We calculated the density, density of states near the Fermi level, band gap and volume per atom of 8 crystals that contain arsenic with revTPSS, using VASP 6.6.1, and the results are collected in the following table.

| crystal | density (g/cm³) | DOS within 0.2 eV of the Fermi level (states/eV per atom) | band gap (eV) | volume per atom (Å³) |
|---|---|---|---|---|
| Fe3As (Pm-3n) | 8.5 | 0.6 | 0.00 | 11.85 |
| VAs2 (P6_222) | 7.4 | 0.7 | 0.00 | 15.04 |
| YAuAs2 (P4/nmm) | 9.1 | 0.3 | 0.00 | 19.90 |
| BeGeAs2 (R3m) | 4.8 | 0.0 | 0.00 | 19.92 |
| BePbAs2 (R3m) | 6.5 | 0.1 | 0.00 | 23.52 |
| Ca2Ag2SbAs (Pmm2) | 5.6 | 0.3 | 0.00 | 24.19 |
| YAs (rock salt) | 5.6 | 0.1 | 0.00 | 24.34 |
| In5Sb4As (R3m) | 5.6 | 0.0 | 0.00 | 33.79 |

- As a rule, though not without exceptions, crystals whose density of states near the Fermi level is higher have a smaller volume per atom.
- One departure from the trend involves Ca2Ag2SbAs and BeGeAs2: Ca2Ag2SbAs has the higher density of states near the Fermi level of the two (0.3 states/eV per atom versus 0.0 states/eV per atom) but the larger volume per atom (24.19 Å³ versus 19.92 Å³).
- Among the crystals considered, In5Sb4As has the largest volume per atom (33.79 Å³) and Fe3As the smallest (11.85 Å³).